Calculated values, PBE in VASP: lattice parameter a and density for 6 crystals with the rock-salt structure, one row per crystal. The mean atomic mass is not a result of the calculations. It follows from the formula.

```
crystal  a (Å)  density (g/cm³)  mean atomic mass (u)
CeC       5.20              7.2                 76.07
WSi       5.03             11.1                105.96
CaOs      5.80              7.8                115.15
ReCl      5.10             11.1                110.83
AgAs      5.44              7.5                 91.40
LiLu      5.88              5.9                 90.95
```

- I get the smallest lattice parameter a for WSi (5.03 Å) and the largest lattice parameter a for LiLu (5.88 Å).
- I see a tendency for the density to be lower where the lattice parameter a is larger.
- I note CaOs as an exception. Against CeC, it has the larger lattice parameter a (5.80 Å against 5.20 Å), while its density is higher (7.8 g/cm³ against 7.2 g/cm³).